### Calculated density of states near the Fermi level, volume per atom and formation energy for crystals that contain titanium

The density of states near the Fermi level, volume per atom and formation energy shown here for 12 crystals that contain titanium were obtained by calculation, with PBEsol as the method and VASP as the program.

\begin{tabular}{lrrr}
\hline
crystal & DOS within 0.2 eV of the Fermi level (states/eV per atom) & volume per atom (Å³) & formation energy (eV/atom) \\
\hline
HfTiSi (half-Heusler) & 1.35 & 20.1 & 0.4644 \\
Ti3Ru4 (I4/mmm) & 1.03 & 14.2 & -0.2402 \\
TiCu2AgMo (I4mm) & 0.90 & 14.1 & 0.1547 \\
TiCu4Ag (F-43m) & 0.69 & 13.0 & -0.0507 \\
TiAl3 (C2/m) & 0.54 & 16.2 & -0.1603 \\
Ti3NiSi4 (Pm) & 0.49 & 13.7 & -0.6304 \\
Ti2HgN2 (P4mm) & 0.47 & 16.0 & -0.9485 \\
TiWCS (P-6m2) & 0.42 & 12.3 & -0.7584 \\
TiTaAl4 (Amm2) & 0.42 & 15.7 & -0.3413 \\
ZrTi2NbN4 (Cmmm) & 0.42 & 10.3 & -1.7421 \\
ZrTiNbN3 (Imm2) & 0.39 & 10.6 & -1.6928 \\
Ti2RuBiO6 (R3) & 0.34 & 11.3 & -1.9994 \\
\hline
\end{tabular}

There is a tendency here: where the formation energy is higher, the density of states near the Fermi level is mostly higher as well. TiCu4Ag does not fit this tendency: its formation energy is higher than that of Ti3Ru4 (-0.0507 eV/atom against -0.2402 eV/atom), yet its density of states near the Fermi level is lower (0.69 states/eV per atom against 1.03 states/eV per atom). Of all the crystals listed, HfTiSi has the highest density of states near the Fermi level (1.35 states/eV per atom) and Ti2RuBiO6 the lowest (0.34 states/eV per atom).